Films with (11-20) faces and their calculated mean nearest-neighbour distance and surface energy

For this part of the work we calculated the mean nearest-neighbour distance and surface energy of 11 films with (11-20) faces, using r2SCAN+SOC as implemented in the unnamed code, and the results are collected in the table below.

| crystal | crystal structure | film | mean nearest-neighbour distance (Å) | surface energy (J/m²) |
|---|---|---|---|---|
| SrAlGe(11-20) | P-6m2 | 10.7 Å | 2.7754 | 0.9 |
| BaAgP(11-20) | P6_3/mmc | 11.1 Å | 2.7542 | 0.8 |
| Si6GeC(11-20) | R3m | 3.7 Å | 2.0976 | 1.0 |
| Ga4BSb2As3(11-20) | R3m | 4.0 Å | 2.3382 | 0.5 |
| Mg2PtSn(11-20) | P6_3/mmc | 11.5 Å | 2.6835 | 0.9 |
| KYF4(11-20) | R-3m | 6.0 Å | 2.2283 | 0.5 |
| MoP(11-20) | WC type | 8.1 Å | 2.4100 | 2.6 |
| V6Mo(11-20) | R-3 | 16.7 Å | 2.5033 | 3.1 |
| AgPtBi2(11-20) | P-3m1 | 8.9 Å | 2.7813 | 0.6 |
| BaPdAs(11-20) | P-6m2 | 4.3 Å | 2.6419 | 0.8 |
| Zr2S(11-20) | CdI2 type | 7.0 Å | 2.5341 | 1.7 |

Knowing the mean nearest-neighbour distance of a crystal in this table tells us little about its surface energy.